We calculate lattice parameter a and Fermi velocity for 7 crystals of space group P4/mmm that contain carbon with TPSS, running VASP, and list the results below.

| crystal | a (Å) | mean Fermi velocity (×10⁵ m/s) |
|---|---|---|
| ZrAlC2 | 3.2463 | 4.37 |
| HfTaC2 | 3.2185 | 8.07 |
| TaNbC2 | 3.1753 | 8.56 |
| HfAlC2 | 3.2059 | 4.38 |
| NbAlC2 | 3.1001 | 4.82 |
| TiTaC2 | 3.1190 | 6.94 |
| ZrTaC2 | 3.2421 | 7.57 |

For the lattice parameter a, ZrAlC2 leads the table with 3.2463 Å, and NbAlC2 comes last with 3.1001 Å. The Fermi velocity and the lattice parameter a vary here without any clear connection. The lattice parameter a goes up and down along the group: TiTaC2 3.1190 Å, ZrTaC2 3.2421 Å, HfTaC2 3.2185 Å. Only one element differs between neighbours.